Calculated maximum atomic spin moment and work function of films that contain chromium

Listed below are the maximum atomic spin moment and work function of 12 films that contain chromium. None of the values is taken from experiment: each was calculated with PBEsol, with VASP 6.6.1 used for the runs. The crystal structures had been relaxed with PBE before these calculations were made.

| crystal | crystal structure | film | max. spin moment of an atom (μB) | work function (eV) |
|---|---|---|---|---|
| CrAu4(110) | I4/m | 13.8 Å | 3.694 | 5.03 |
| MnCrAlSb(001) | P2_1 | 9.9 Å | 3.455 | 4.25 |
| CrNiTeSe(11-20) | – | 8 Å, Se at the surface | 3.275 | 4.87 |
| CrSb(11-20) | NiAs type | 4.0 Å | 3.247 | 5.15 |
| CrNiTe2(11-20) | – | 8 Å, Te at the surface | 3.186 | 4.66 |
| Cr3S4(001) | C2/m | 16.2 Å | 3.093 | 5.20 |
| Ti2CrN3(010) | Immm | 4.2 Å | 2.427 | 3.45 |
| ZrCrRu2(110) | P4/mmm | 8.9 Å | 2.425 | 4.29 |
| Cr3SbP2(001) | – | 9 Å, Sb at the surface | 1.959 | 4.71 |
| Cr3AsP2(001) | – | 9 Å, As at the surface | 1.715 | 4.89 |
| Cr5Co2(001) | – | 10 Å, Co at the surface | 1.048 | 4.46 |
| Nb3V2Cr(010) | – | 14 Å, Cr at the surface | 0.666 | 4.49 |

No clear relation between the work function and the maximum atomic spin moment can be seen in this table. At one end of the range lies Cr3S4(001), whose work function of 5.20 eV is the largest in the table. At the other end lies Ti2CrN3(010), with 3.45 eV. With work function values of 4.66 eV and 4.71 eV, CrNiTe2(11-20) and Cr3SbP2(001) are nearly matched, but the maximum atomic spin moment of CrNiTe2(11-20) (3.186 μB) differs clearly from that of Cr3SbP2(001) (1.959 μB).